Listed below are the calculated maximum zone-centre phonon frequencies without LO shift of 14 crystals of two elements. The calculations were done with PBE+D3(BJ) in CP2K 2026.2. The mean atomic mass is given for reference. It depends only on the formula and was not computed.

```
crystal,"max. phonon at Γ, no LO shift (cm⁻¹)",mean atomic mass (u)
Ag2Pb3 (P-3m1),104.44,167.47
SrSe (rock salt),137.52,83.30
CaTl (CsCl type),138.00,122.23
ZnAu (CsCl type),158.99,131.18
Ag3Au (Cu3Au type),178.95,130.15
GeSn (Pmma),224.80,95.67
HgSe2 (Pa-3),253.44,119.51
Ge3Sn (P3m1),264.56,84.15
AlSb (zinc blende),320.40,74.37
SnS2 (CdI2 type),327.63,60.94
SiGe9 (I-4m2),385.69,68.18
SiS2 (I-42d),548.80,30.74
TeO3 (R-3c),649.57,43.90
Sn3N4 (P6_3/m),735.94,58.88
```

The highest maximum zone-centre phonon frequency without LO shift in the table belongs to Sn3N4, with 735.94 cm⁻¹, and the lowest maximum zone-centre phonon frequency without LO shift to Ag2Pb3, with 104.44 cm⁻¹. In most cases, a higher mean atomic mass goes together with a lower maximum zone-centre phonon frequency without LO shift. The trend does not hold for Ag3Au and SrSe. Although Ag3Au has the higher mean atomic mass of the two (130.15 u against 83.30 u), its maximum zone-centre phonon frequency without LO shift is higher than that of SrSe (178.95 cm⁻¹ against 137.52 cm⁻¹).